Calculated outward shift of the neighbours and maximum shift of a host atom for point defects in crystals that contain bismuth

Using VASP 6.6.1 with PBE+D3(BJ), we computed the outward shift of the neighbours and maximum shift of a host atom of 12 point defects in crystals that contain bismuth. The table summarizes the results.

| crystal | crystal structure | defect | mean outward shift of neighbours (Å) | max. shift of a host atom (Å) |
|---|---|---|---|---|
| BiI | C2/m | Bi vacancy (5-fold site), cell of 23 atoms | -0.116 | 1.280 |
| BiSbTe2S | Cm | Bi vacancy (next to 3 S and 3 Te), cell of 29 atoms | 0.017 | 0.491 |
| Cu3BiSe2ClO8 | Pmmn | Cu-on-Se antisite, cell of 30 atoms | 0.220 | 0.359 |
| MnBi2Te4 | R-3m | Mn vacancy, cell of 27 atoms | 0.001 | 0.257 |
| BiSbTe2Se | R3m | Te vacancy (next to 3 Bi), cell of 34 atoms | -0.189 | 0.236 |
| BiTeCl | P6_3mc | Te-on-Bi antisite, cell of 24 atoms | 0.094 | 0.235 |
| PbBi4Te7 | P-3m1 | Bi vacancy (site 2 of 2), cell of 35 atoms | -0.085 | 0.225 |
| Bi5SbTe6 | P3m1 | Te vacancy (site 2 of 6), cell of 35 atoms | -0.185 | 0.198 |
| BiSb3Te5Se | Cm | Sb vacancy (site 3 of 3), cell of 29 atoms | -0.094 | 0.175 |
| Bi2Sb2Te3Se3 | C2/m | Bi-on-Sb antisite, cell of 30 atoms | 0.052 | 0.087 |
| BiSbTe3 | R3m | Sb-on-Bi antisite, cell of 35 atoms | -0.055 | 0.079 |
| BiTe | P-3m1 | Te-on-Bi antisite (site 3 of 3), cell of 36 atoms | 0.064 | 0.066 |

In this set, the outward shift of the neighbours is largest for the Cu-on-Se antisite in Cu3BiSe2ClO8 (0.220 Å) and smallest for the Te vacancy in BiSbTe2Se (-0.189 Å). Comparing maximum shift of a host atom with outward shift of the neighbours across the table reveals no clear pattern.